### Table of band gaps: crystals that contain caesium

The table collects calculated band gaps for 10 crystals that contain caesium. The method was HSE06@PBE, and the program GPAW 26.7.0. All structures had first been relaxed with r2SCAN, and the calculations were then done on them. Unlike the other columns, the mean atomic mass was not calculated but taken from the formula.

| crystal | structure | mean atomic mass (u) | band gap (eV) |
|---|---|---|---|
| Cs2CdPbBr3Cl3 | Pmmm | 93.1 | 1.8 |
| Cs2AgBiBr6 | Fm-3m | 106.2 | 2.2 |
| CsPbBr2Cl | P4/mmm | 107.1 | 2.2 |
| CsNaSe | half-Heusler | 78.3 | 2.3 |
| CsRbPt3S4 | Cmmm | 103.5 | 2.5 |
| Cs2GeCl6 | Fm-3m | 61.2 | 3.5 |
| Cs3SbBr6 | Fm-3m | 100.0 | 3.6 |
| Cs2Ba2Br3Cl3 | Pmm2 | 88.7 | 5.3 |
| CsRbBr2O6 | R3m | 47.4 | 5.4 |
| CsRb2KZr2F12 | P3m1 | 41.9 | 9.5 |

The largest band gap in the table belongs to CsRb2KZr2F12, at 9.5 eV, and the smallest to Cs2CdPbBr3Cl3, at 1.8 eV. By and large, the band gap falls as the mean atomic mass rises in this table, so that a higher mean atomic mass usually means a smaller band gap. Compare Cs3SbBr6 with CsNaSe. The mean atomic mass of Cs3SbBr6 is 100.0 u, that of CsNaSe 78.3 u, and yet the band gap of Cs3SbBr6 (3.6 eV) is larger than that of CsNaSe (2.3 eV). If we separate the 3 crystals that contain rubidium from the rest, we find a mean band gap of 5.8 eV for them and of 3.0 eV for the others.